Crystals of three elements: longitudinal speed of sound, mean nearest-neighbour distance, c-axis Drude plasma energy and heat capacity at 300 K

This table contains longitudinal speed of sound, mean nearest-neighbour distance, c-axis Drude plasma energy and heat capacity at 300 K of 6 crystals of three elements. The values come from PBEsol calculations run in VASP.

| crystal | longitudinal speed of sound (km/s) | mean nearest-neighbour distance (Å) | c-axis Drude plasma energy (eV) | isobaric heat capacity at 300 K (J/(K·mol of atoms)) |
|---|---|---|---|---|
| BaSr2Hg3 (P-3m1) | 2.582 | 3.40 | 4.3 | 26 |
| AgSbTe2 (R-3m) | 3.469 | 2.97 | 4.1 | 26 |
| AlNiCu (P3m1) | 5.775 | 2.46 | 6.9 | 24 |
| WSiGe (I4mm) | 6.239 | 2.63 | 3.1 | 23 |
| ZrFe2Si2 (I4/mmm) | 7.108 | 2.36 | 4.9 | 22 |
| TaNbC2 (R-3m) | 7.505 | 2.22 | 6.9 | 19 |

Where the heat capacity at 300 K is higher, the longitudinal speed of sound is usually lower.